## Crystals of space group R3m: band gap and density

Below are band gap and density of 8 crystals of space group R3m. All values were calculated in VASP with PBE.

```json
[
  {"crystal": "MgI2", "band gap (eV)": 2.8, "density (g/cm³)": 3.91},
  {"crystal": "GeSe5", "band gap (eV)": 0.0, "density (g/cm³)": 5.01},
  {"crystal": "MgZrH4", "band gap (eV)": 0.0, "density (g/cm³)": 3.46},
  {"crystal": "CsCl", "band gap (eV)": 5.0, "density (g/cm³)": 3.77},
  {"crystal": "Mg3Cd2Te5", "band gap (eV)": 1.2, "density (g/cm³)": 4.42},
  {"crystal": "Tl2H", "band gap (eV)": 0.0, "density (g/cm³)": 9.45},
  {"crystal": "Si4N", "band gap (eV)": 0.0, "density (g/cm³)": 3.03},
  {"crystal": "LiGeN", "band gap (eV)": 2.0, "density (g/cm³)": 4.12}
]
```

These entries show no clear dependence of the density on the band gap.